We calculated the elastic constant C12, shear modulus and mean nearest-neighbour distance of 19 crystals of space group I-4m2 with PET-OMAD-S in UPET. The table gives the values.

```
crystal	C12 (GPa)	shear modulus (GPa)	mean nearest-neighbour distance (Å)
KLiMgTe2	7.67	7	2.99
Hg5SeS4	35.72	14	2.56
Mg4CdS5	35.18	17	2.45
In2AgAsSe2	31.28	17	2.61
In5BiSb4	20.94	21	2.83
Ga5BiSb4	20.24	24	2.66
InAg2IN2	116.80	25	2.33
Al2InSb3	19.04	25	2.69
In3As2N	37.89	29	2.43
Zn2CdO3	82.41	29	2.01
Al3Sb2As	22.76	30	2.58
Al2InAs3	28.18	30	2.49
AlIn2AsP2	31.54	31	2.48
BaSrSi4	39.17	32	2.63
BaMgAgGe2	23.59	36	2.80
Al3AsP2	34.54	40	2.39
NbWO4	87.28	72	1.99
VWC	157.61	93	2.00
Hf4CN2	111.63	126	2.23
```

VWC gave the highest elastic constant C12 of all the crystals listed (157.61 GPa), and KLiMgTe2 gave the lowest elastic constant C12 (7.67 GPa). The mean nearest-neighbour distance and the elastic constant C12 mostly ran in opposite directions: crystals with a larger mean nearest-neighbour distance generally showed a lower elastic constant C12.

Against this tendency, BaSrSi4 had a larger mean nearest-neighbour distance than AlIn2AsP2 (2.63 Å against 2.48 Å) but an elastic constant C12 that was higher (39.17 GPa against 31.54 GPa). With a mean nearest-neighbour distance of 1.99 Å for NbWO4 and 2.00 Å for VWC, the two crystals were close in mean nearest-neighbour distance, yet their elastic constant C12 came out clearly apart, at 87.28 GPa and 157.61 GPa.

These calculations did not show whether all of these crystals can be made, and some of them exist only on paper.